### Volume per atom and density across a set of crystals of space group P6_3/mmc

Using GPAW 26.7.0 with r2SCAN, the volume per atom and density were calculated for 8 crystals of space group P6_3/mmc. The table below shows what came out. The mean atomic mass is not a result of the calculations. It follows directly from the chemical formula.

\begin{tabular}{lrrr}
\hline
crystal & volume per atom (Å³) & density (g/cm³) & mean atomic mass (u) \\
\hline
LiTaTe2 & 22.8 & 8.08 & 110.8 \\
TiP & 15.5 & 4.22 & 39.4 \\
LiZn3 & 13.8 & 6.10 & 50.8 \\
LiIn3 & 23.0 & 6.33 & 87.8 \\
Al5Co2 & 13.5 & 4.43 & 36.1 \\
NaAuS & 20.9 & 6.68 & 84.0 \\
HfMo2N3 & 10.6 & 10.79 & 68.7 \\
InAg2 & 19.1 & 9.59 & 110.2 \\
\hline
\end{tabular}

As a rule, crystals with a higher mean atomic mass also have a larger volume per atom, though the rule does not hold in every case. One exception is given by HfMo2N3 and TiP, with values of mean atomic mass of 68.7 u and 39.4 u and values of volume per atom of 10.6 Å³ and 15.5 Å³. Here the crystal with the higher mean atomic mass, HfMo2N3, has the smaller volume per atom. It helps to compare groups. Among the 3 crystals that contain lithium, the volume per atom averages 19.9 Å³, whereas the remaining crystals average 15.9 Å³.